**Status of the maximum atomic spin moment and maximum shift of a host atom calculations for sulfur vacancies**

I have now computed maximum atomic spin moment and maximum shift of a host atom for 6 sulfur vacancies with PBEsol, running VASP 6.6.1, and the results are collected in the following table.

```
crystal    crystal structure                                               defect  max. spin moment of an atom (μB)  max. shift of a host atom (Å)
MnCd4S5                  R3m            S vacancy (site 1 of 5), cell of 29 atoms                              4.30                            0.7
Al4FeHgS8              F-43m  S vacancy (next to 3 Al and 1 Fe), cell of 27 atoms                              2.76                            0.6
CrCuS2                   R3m            S vacancy (6-fold site), cell of 27 atoms                              2.87                            0.5
CaSO4                   Cmcm                          S vacancy, cell of 35 atoms                              1.24                            0.2
TeSO6                    R-3                          S vacancy, cell of 31 atoms                              0.67                            0.1
NiS2                    Pa-3                          S vacancy, cell of 23 atoms                              0.40                            0.1
```

On the whole, a larger maximum atomic spin moment is mostly found in the crystals whose maximum shift of a host atom is larger. I note an exception in the S vacancy in Al4FeHgS8 compared with the S vacancy in CrCuS2: its maximum shift of a host atom is larger (0.6 Å versus 0.5 Å), while its maximum atomic spin moment is smaller (2.76 μB versus 2.87 μB).